## Calculated surface energy and mean nearest-neighbour distance for films that contain vanadium

We calculated the surface energy and mean nearest-neighbour distance of 12 films that contain vanadium with MACE-MPA-0. The calculations were run in MACE, and the results are collected in the table below.

```
crystal       crystal structure    film  surface energy (J/m²)  mean nearest-neighbour distance (Å)
V8Au(100)                I4/mmm   4.4 Å                   2.72                               2.4962
VMn(110)              CsCl type   8.1 Å                   2.66                               2.4417
VNi2(001)                  Immm   7.5 Å                   2.60                               2.4932
VMnBe(010)                 Ama2   3.9 Å                   2.50                               2.2600
VPt3(100)                I4/mmm   7.7 Å                   2.11                               2.6290
VMnC(100)                 I-4m2   7.9 Å                   2.02                               1.9547
TaVN2(100)                 Imm2   8.6 Å                   2.02                               2.0477
VW2Si6(010)                C2/m   6.7 Å                   1.87                               2.5287
VCoP2(11-20)           P6_3/mmc   6.6 Å                   1.79                               2.2436
VGaC2(11-20)                R3m   8.2 Å                   1.67                               1.8830
VO2(001)               P4_2/mnm   4.3 Å                   1.39                               1.8349
VBiN2F2(010)               Cmmm  11.3 Å                   0.11                               1.9941
```

Of the crystals listed, V8Au(100) has the highest surface energy, at 2.72 J/m², and VBiN2F2(010) has the lowest surface energy, at 0.11 J/m². Broadly, the surface energy follows the mean nearest-neighbour distance: a larger mean nearest-neighbour distance mostly goes with a higher surface energy. One exception is VW2Si6(010). Its mean nearest-neighbour distance is larger than that of VMnBe(010) (2.5287 Å against 2.2600 Å), yet its surface energy is lower (1.87 J/m² against 2.50 J/m²).